The table lists 6 sodium-doped crystals that contain oxygen with their distance to the site's neighbours, change in volume per atom, density of states near the Fermi level and substitution energy. We calculate all values with r2SCAN in the unnamed plane-wave code.

```
crystal   crystal structure                      defect  mean distance to neighbours (Å)  change in volume (%)  DOS within 0.4 eV of the Fermi level (states/eV per atom)  substitution energy (eV)
RuO2               P4_2/mnm  Na-doped, cell of 24 atoms                            2.191                 2.485                                                        0.5                       0.2
LiOsO3                 R-3c  Na-doped, cell of 40 atoms                            2.127                 1.449                                                        0.5                       0.7
IrO2               P4_2/mnm  Na-doped, cell of 24 atoms                            2.121                 1.443                                                        0.5                       0.2
Ag5Pb2O6              P-31m  Na-doped, cell of 26 atoms                            2.271                 0.434                                                        0.1                      −2.3
CaRuO3               P6_322  Na-doped, cell of 30 atoms                            2.408                 0.147                                                        0.6                       3.5
Sr6TaO8               Fm-3m  Na-doped, cell of 30 atoms                            2.604                −1.996                                                        0.2                       0.1
```

The change in volume per atom and the distance to the site's neighbours tend to move in opposite directions. A larger change in volume per atom usually goes with a smaller distance to the site's neighbours. An exception is Na-doped RuO2 against Na-doped IrO2: Na-doped RuO2 has the larger change in volume per atom of the two (2.485 % against 1.443 %), yet its distance to the site's neighbours of 2.191 Å is larger than that of Na-doped IrO2 (2.121 Å). Na-doped Sr6TaO8 has the largest distance to the site's neighbours in the table, at 2.604 Å. Na-doped IrO2 has the smallest, at 2.121 Å.

Here the defects are neutral. We give their energies for atoms exchanged with the pure elements.